## Crystals of three elements: effective electron mass and density

Using PBEsol in VASP 6.6.1, we obtained the effective electron mass and density of 12 crystals of three elements. The table shows them.

```
crystal  structure  electron mass (mₑ)  density (g/cm³)
ScBS3         R-3c                0.79             2.69
Si5GeC6         Cm                0.29             3.72
Ba2TeS      P4/mmm                0.36             4.85
Ga2HgS4        I-4                0.18             5.00
WMo3O12         P1                0.84             5.12
In2IBr        C2/m                0.19             5.57
RbNbO3         R3m                1.00             5.61
InPbI3        Cmcm                0.32             5.96
SrHfO3        P4mm                0.57             7.58
YIn3N4        C2/m                0.11             7.81
HfPbO3        I4/m                0.38             8.69
Hf3SnO8      P-4m2                0.44             9.85
```

Hf3SnO8 has the highest density, 9.85 g/cm³. ScBS3 has the lowest density, 2.69 g/cm³. The effective electron mass does not follow the density in any clear way here. The mean density is 8.71 g/cm³ among the 3 crystals that contain hafnium and 5.15 g/cm³ among the remaining ones.